The table gives calculated bulk modulus, Young's modulus and density for 7 crystals of space group Cmcm. The calculations were done in CP2K 2026.2 at the LDA level.

| crystal | bulk modulus (GPa) | Young's modulus (GPa) | density (g/cm³) |
|---|---|---|---|
| InCl | 27.7 | 27.8 | 4.8 |
| InBr | 27.1 | 29.5 | 5.6 |
| InI | 24.8 | 32.3 | 6.0 |
| InSb | 35.1 | 37.6 | 7.4 |
| Si | 84.0 | 124.2 | 2.2 |
| Si3Sn | 79.8 | 128.8 | 3.7 |
| Si3Ge | 91.3 | 155.9 | 3.2 |

The density ranges from 2.2 g/cm³ for Si up to 7.4 g/cm³ for InSb. Crystals with a higher bulk modulus mostly have a lower density. InSb and InBr depart from this pattern. The bulk modulus is higher for InSb (35.1 GPa) than for InBr (27.1 GPa), yet the density of InSb, at 7.4 g/cm³, is higher than the 5.6 g/cm³ found for InBr. In InCl 4.8 g/cm³, InBr 5.6 g/cm³, InI 6.0 g/cm³, only one element is replaced, each time by the one below it in the same group, and the density keeps rising.